Calculated maximum atomic spin moment and mean nearest-neighbour distance across crystals of space group C2/c

Using PBEsol in GPAW 26.7.0, we calculated the maximum atomic spin moment and mean nearest-neighbour distance of 10 crystals of space group C2/c, and the results are listed below. Mean atomic mass needs no calculation of the crystal. It is fixed by the formula.

| crystal | mean atomic mass (u) | max. spin moment of an atom (μB) | mean nearest-neighbour distance (Å) |
|---|---|---|---|
| FeHO2 | 22.21 | 3.593 | 1.5675 |
| MgVF5 | 24.32 | 1.813 | 1.9222 |
| FeSO4F | 24.41 | 4.068 | 1.6186 |
| CaCoSi2O6 | 25.12 | 2.569 | 1.7428 |
| CaTiCl5 | 37.88 | 0.761 | 2.4270 |
| KFeS2 | 39.77 | 2.490 | 2.4450 |
| Fe5B2 | 42.98 | 2.184 | 2.0466 |
| RbFeS2 | 51.36 | 0.694 | 2.4282 |
| KFeSe2 | 63.22 | 2.651 | 2.5703 |
| KFeTe2 | 87.54 | 2.635 | 2.7478 |

At the top end of the mean nearest-neighbour distance range sits KFeTe2 with 2.7478 Å, and at the bottom end sits FeHO2 with 1.5675 Å. There is a general tendency for the mean atomic mass to be higher in crystals whose mean nearest-neighbour distance is larger.

Counterexample: MgVF5, mean nearest-neighbour distance 1.9222 Å, mean atomic mass 24.32 u, against FeSO4F, mean nearest-neighbour distance 1.6186 Å, mean atomic mass 24.41 u. The mean nearest-neighbour distance is larger for MgVF5, the mean atomic mass lower. Consider the series KFeS2 2.4450 Å, KFeSe2 2.5703 Å, KFeTe2 2.7478 Å, where one element moves down its group. Each step raises the mean nearest-neighbour distance.